## Electron affinity and ionisation energy in a set of films that contain tin

The following table gives the electron affinity and ionisation energy for 12 films that contain tin. The values are results of LDA calculations run in CP2K. The underlying structures are those obtained from an earlier relaxation with PBEsol.

```
crystal            crystal structure                              film  electron affinity (eV)  ionisation energy (eV)
Mg6SiSn2(001)                   Immm                            14.0 Å                    3.93                    3.99
Si2Ge3Sn(010)                   Imm2                   6.1 Å, H-capped                    3.18                    4.12
SiGe2Sn(11-20)                  P3m1                   8.2 Å, H-capped                    3.19                    4.54
SiGe3Sn2(11-20)                 P3m1                   6.3 Å, H-capped                    3.35                    4.56
Si3SnH(100)                        –  13 Å, H-capped, H at the surface                    3.74                    4.65
Si2GeSn(11-20)                  P3m1                   8.1 Å, H-capped                    3.33                    4.70
Ge3SnTe2Se2(010)                  Cm                             8.2 Å                    4.21                    4.84
GeSn2Te2Se(11-20)               P3m1                             8.5 Å                    4.27                    4.85
Ge4SnTe3Se2(010)                  Cm                             6.2 Å                    4.43                    4.92
Cu2SnS3(010)                      Cc                            11.4 Å                    4.97                    5.09
Ag3SnP7(010)                  P2_1/m                            11.0 Å                    5.15                    5.27
Cd2SnO4(010)                    Pbam                            10.0 Å                    5.71                    6.32
```

Crystals with a larger electron affinity tend to have a higher ionisation energy as well, although the relation is not strict. Against this tendency, Mg6SiSn2(001) has a larger electron affinity than Si2GeSn(11-20) (3.93 eV and 3.33 eV) but a lower ionisation energy (3.99 eV and 4.70 eV). Among the entries, Cd2SnO4(010) has the highest ionisation energy, at 6.32 eV, and Mg6SiSn2(001) has the lowest ionisation energy, at 3.99 eV.